Band gap, volume per atom and net spin moment per atom computed for crystals that contain oxygen

The following table reports the band gap, volume per atom and net spin moment per atom of 6 crystals that contain oxygen. All values were computed at the r2SCAN level with VASP.

```
crystal              band gap (eV)  volume per atom (Å³)  net moment per atom (μB)
NaCrO2 (C2/m)                 2.59                10.116                     0.000
Ca2LaRuO6 (R-3)               1.15                14.065                     0.300
Hf2NbVO8 (Cmm2)               0.59                11.757                     0.167
TiTaNbVO8 (Pm)                0.00                11.273                     0.250
HfGa2Cu2SnO8 (Imm2)           0.00                11.575                     0.028
HfVMo2O8 (P-4m2)              0.00                11.941                     0.146
```

Averaged over the 3 crystals that contain vanadium, the band gap is 0.20 eV, and over the others 1.25 eV. In the present data, the band gap gives no reliable indication of the net spin moment per atom.